Here 11 crystals of space group P2 are listed with maximum zone-centre phonon frequency without LO shift, mean nearest-neighbour distance and Young's modulus. These values were calculated in VASP with PBEsol.

```
crystal    max. phonon at Γ, no LO shift (cm⁻¹)  mean nearest-neighbour distance (Å)  Young's modulus (GPa)
TiSiO4                                   1118.8                               1.6764                     39
MgZnMo2O8                                 870.4                               1.8579                    118
MgZnW2O8                                  891.1                               1.8811                    165
GaCuW2O8                                  851.0                               1.8908                    180
ZnCdW2O8                                  875.9                               1.8952                    115
SiSn3O8                                   756.0                               1.9011                    248
TaNbGa2O8                                 816.1                               1.9260                    223
MgZnTe2O8                                 779.7                               1.9289                    180
HfTi2SnO8                                 799.1                               1.9465                    135
LuScTa2O8                                 816.2                               1.9620                    173
LuYTa2O8                                  806.7                               1.9724                    190
```

The Young's modulus and the maximum zone-centre phonon frequency without LO shift tend to move in opposite directions in this table. The tendency fails for GaCuW2O8 and HfTi2SnO8. The Young's modulus is 180 GPa for GaCuW2O8 and 135 GPa for HfTi2SnO8. The maximum zone-centre phonon frequency without LO shift is 851.0 cm⁻¹ for GaCuW2O8 and 799.1 cm⁻¹ for HfTi2SnO8, so that of GaCuW2O8 is higher. Another departure from the tendency involves TaNbGa2O8 and MgZnTe2O8. Of the two, TaNbGa2O8 has the higher Young's modulus (223 GPa versus 180 GPa). Its maximum zone-centre phonon frequency without LO shift is higher, however, with 816.1 cm⁻¹ versus 779.7 cm⁻¹ for MgZnTe2O8. The maximum zone-centre phonon frequency without LO shift ranges from 756.0 cm⁻¹ for SiSn3O8 to 1118.8 cm⁻¹ for TiSiO4.